# Computed volume per atom and refractive index of crystals that contain barium

For this part of the report, 8 crystals that contain barium were calculated with r2SCAN in the unnamed plane-wave code, and their volume per atom and refractive index are given in the table. It should be kept in mind that calculations of this kind cannot tell whether every one of these crystals can be made. Some have only been proposed on paper.

```
crystal,volume per atom (Å³),long-wavelength refractive index
BaWS4 (I4_1/a),28.857,2.3
Ba2TiSiO6 (Fm-3m),11.730,2.3
BaBiAsO6 (P312),15.503,2.0
Ba2SrCaO8 (Immm),14.972,1.8
Ba2IBrF2 (P4mm),27.808,1.8
BaLiF3 (cubic perovskite),12.626,1.6
BaF2 (P-62m),17.753,1.6
BaF2 (fluorite),19.805,1.5
```

For the 4 crystals that contain fluorine, the mean refractive index came to 1.6, compared with 2.1 for all the others. No clear relation between refractive index and volume per atom could be seen in this table.